### Point defects in crystals that contain fluorine and their substitution energy, change in volume per atom and distance to the site's neighbours

We consider here 10 point defects in crystals that contain fluorine, whose substitution energy, change in volume per atom and distance to the site's neighbours were computed with PBE in Quantum ESPRESSO and are listed in the table that follows.

```
crystal  crystal structure                                                               defect  substitution energy (eV)  change in volume (%)  mean distance to neighbours (Å)
CsCdF3    cubic perovskite                                           Ba-doped, cell of 40 atoms                     -1.41                  0.92                             3.00
CoNiF4                Cmmm                                           Fe-doped, cell of 24 atoms                     -0.68                  0.61                             2.04
CdPtF6                 R-3                                           In-doped, cell of 32 atoms                     -0.37                  1.64                             2.13
KBiF6                 Ia-3                                           Cs-doped, cell of 32 atoms                     -0.09                  5.51                             2.99
K2PtF6               P-3m1                                           Rb-doped, cell of 54 atoms                      0.00                  1.07                             3.01
CaF2              fluorite                                           Cl-doped, cell of 24 atoms                      3.47                  5.99                             2.58
AlF3             ReO3 type                                           Mg-doped, cell of 32 atoms                      4.20                  2.99                             1.94
Na2LiF3              P-3m1                                           Mn-doped, cell of 24 atoms                      4.67                  5.67                             2.27
CaAlF5                C2/c                                           Ge-doped, cell of 28 atoms                      6.31                  3.75                             2.01
LiF                 I4/mmm  Hg-doped, +0.5% biaxial strain in the (001) plane, cell of 32 atoms                      6.59                 14.88                             2.53
```

The extremes of substitution energy are found in Hg-doped LiF (6.59 eV) and Ba-doped CsCdF3 (-1.41 eV). The change in volume per atom and the substitution energy broadly rise together: where the one is larger, the other is usually higher as well.

Compare Cl-doped CaF2 with Ge-doped CaAlF5: the change in volume per atom is larger for Cl-doped CaF2 (5.99 %, against 3.75 %), whereas the substitution energy is lower (3.47 eV, against 6.31 eV). A similar departure is seen for Cs-doped KBiF6 relative to Mg-doped AlF3: with a change in volume per atom of 5.51 % against 2.99 %, Cs-doped KBiF6 has the larger value, and yet its substitution energy is lower, -0.09 eV compared with 4.20 eV for Mg-doped AlF3.

All defects considered are neutral. Their energies are taken with respect to exchange of atoms with the pure elements.